This entry records substitution energy and change in volume per atom of 11 antimony-doped crystals. The values were calculated with MACE-MPA-0, using MACE.

| crystal | crystal structure | defect | substitution energy (eV) | change in volume (%) |
|---|---|---|---|---|
| MgZn2O3 | P-3m1 | Sb-doped, +3% biaxial strain in the (0001) plane, cell of 24 atoms | 6.31 | 3.56 |
| MoN | P6_3/mmc | Sb-doped, cell of 32 atoms | 4.51 | 2.64 |
| LiScS2 | R-3m | Sb-doped, cell of 28 atoms | 3.61 | 3.34 |
| Co3IrSi4 | R3 | Sb-doped, cell of 32 atoms | 2.33 | 2.35 |
| GaAs | wurtzite | Sb-doped, cell of 36 atoms | 1.47 | 1.22 |
| Cd2HgS3 | Imm2 | Sb-doped, cell of 30 atoms | 1.41 | 2.02 |
| MnSe | Immm | Sb-doped, +2% biaxial strain in the (11-20) plane, cell of 36 atoms | 1.28 | 0.16 |
| AlAgHg2S4 | I-42m | Sb-doped, cell of 32 atoms | 1.11 | 1.60 |
| AlGaInP3 | Imm2 | Sb-doped, cell of 30 atoms | 0.91 | 2.03 |
| Si7Sn | P-43m | Sb-doped, cell of 32 atoms | 0.15 | -0.27 |
| Cu3AsSe4 | I-42m | Sb-doped, cell of 32 atoms | -0.25 | 1.54 |

In most pairs of crystals, the one with the larger change in volume per atom also had the higher substitution energy. The comparison of Sb-doped AlGaInP3 with Sb-doped GaAs ran the other way. With 2.03 % against 1.22 %, Sb-doped AlGaInP3 had the larger change in volume per atom, yet its substitution energy of 0.91 eV was lower than the 1.47 eV of Sb-doped GaAs. Likewise, Sb-doped Cu3AsSe4 had a larger change in volume per atom than Sb-doped MnSe (1.54 % against 0.16 %), while the substitution energy of Sb-doped Cu3AsSe4 (-0.25 eV) was lower than that of Sb-doped MnSe (1.28 eV). The largest change in volume per atom was found for Sb-doped MgZn2O3, at 3.56 %. The smallest change in volume per atom was that of Sb-doped Si7Sn, at -0.27 %.

Only neutral defects were considered. Their energies assume exchange of atoms with the pure elements.